Densities of states near the Fermi level across crystals of three elements

For 11 crystals of three elements, the densities of states near the Fermi level given here were computed with LDA, using GPAW 26.7.0 with local orbitals. Before these calculations, each structure was relaxed with r2SCAN+D3(BJ). Mean atomic masses are listed for reference. They follow from the formulas rather than from the calculations.

| crystal | structure | mean atomic mass (u) | DOS within 0.2 eV of the Fermi level (states/eV per atom) |
|---|---|---|---|
| VSbS4 | P2/m | 50 | 0.388 |
| HfTaSe4 | P-3m1 | 113 | 0.427 |
| YCI | C2/m | 76 | 0.280 |
| HfTeS | P2_1/m | 113 | 0.122 |
| NbPtTe4 | P2/m | 133 | 0.661 |
| VSb2S6 | R3 | 54 | 0.390 |
| TaPtSe4 | P2/m | 115 | 0.515 |
| Zr2TiSe6 | C2/m | 78 | 0.177 |
| NbBrN | Pmn2_1 | 62 | 0.459 |
| Hf2TiSe6 | C2/m | 98 | 0.161 |
| TiClO | Pmmn | 33 | 0.527 |

Plotted against each other, the mean atomic mass and the density of states near the Fermi level of these crystals scatter without a clear trend.